For 6 crystals of space group C2 that contain oxygen, the net spin moments per atom were computed with r2SCAN, using VASP. The results are given in the table. Structural relaxation was done beforehand with PBE+U. The mean atomic mass in the table is not a result of the calculations. It follows directly from the formula.

<table>
<tr><th>crystal</th><th>mean atomic mass (u)</th><th>net moment per atom (μB)</th></tr>
<tr><td>ScMn3Bi4O12</td><td>61.88</td><td>0.60</td></tr>
<tr><td>Sr6Cr5O15</td><td>39.45</td><td>0.46</td></tr>
<tr><td>V3GeO8</td><td>29.45</td><td>0.25</td></tr>
<tr><td>LaCo3B4O12</td><td>27.55</td><td>0.20</td></tr>
<tr><td>SrNiPO5</td><td>32.16</td><td>0.12</td></tr>
<tr><td>V4CoNiO12</td><td>28.52</td><td>0.06</td></tr>
</table>

The net spin moment per atom and the mean atomic mass tend to go together in this table: a larger net spin moment per atom usually comes with a higher mean atomic mass. V3GeO8 and SrNiPO5 go against this trend. V3GeO8 has the larger net spin moment per atom of the two (0.25 μB against 0.12 μB), yet its mean atomic mass (29.45 u) is lower than that of SrNiPO5 (32.16 u).